### Crystals that contain oxygen compared by minimum direct gaps

Here we collect calculated minimum direct gaps for 21 crystals that contain oxygen. The calculations used r2SCAN and were run in VASP. We took the structures as relaxed with PBE and did not relax them again. The mean atomic mass is included for reference. It is fixed by the formula, not computed.

```
crystal             minimum direct gap (eV)  mean atomic mass (u)
CaBe3O4 (P-62c)                       4.349                  16.4
NaLiSO4 (P6_3)                        5.577                  18.0
Sc2O3 (Ia-3)                          4.386                  27.6
YPO4 (I4_1/amd)                       6.635                  30.6
ScNbO4 (Cmc2_1)                       3.301                  33.6
GeO2 (P6_222)                         3.759                  34.9
MgZn3O4 (Pm)                          1.710                  35.6
ScGa2InO6 (P-3m1)                     2.644                  39.5
La2ScAlO6 (P4/mmm)                    3.449                  44.6
Zr3HfO8 (P-4m2)                       4.650                  48.3
SrTi2PbO6 (Pmm2)                      3.269                  48.7
Hf2SiGeO8 (Cmm2)                      3.192                  48.8
TaNbO5 (Cmcm)                         1.713                  50.6
Ba2ScNbO6 (P4/mmm)                    1.026                  50.9
Hf2TiO6 (Immm)                        1.974                  55.6
La3ScO6 (P3m1)                        3.883                  55.8
CdSnO3 (Cm)                           0.543                  55.8
InAgW2O8 (I-4)                        1.149                  59.9
NaLaHf2O6 (Fm-3m)                     3.259                  61.5
YNbSe2O2 (P-4m2)                      0.173                  62.0
Ba2TiPbO6 (P4/mmm)                    0.448                  62.6
```

Crystals with a higher mean atomic mass mostly have a smaller minimum direct gap, though this is a tendency and not a strict rule. La3ScO6 and MgZn3O4 go against this trend. La3ScO6 has the higher mean atomic mass of the two (55.8 u against 35.6 u), yet its minimum direct gap (3.883 eV) is larger than that of MgZn3O4 (1.710 eV). Looking at the minimum direct gap column, the largest value is 6.635 eV for YPO4 and the smallest is 0.173 eV for YNbSe2O2. Although the mean atomic mass of NaLaHf2O6 (61.5 u) is close to that of YNbSe2O2 (62.0 u), their minimum direct gaps differ clearly, at 3.259 eV and 0.173 eV.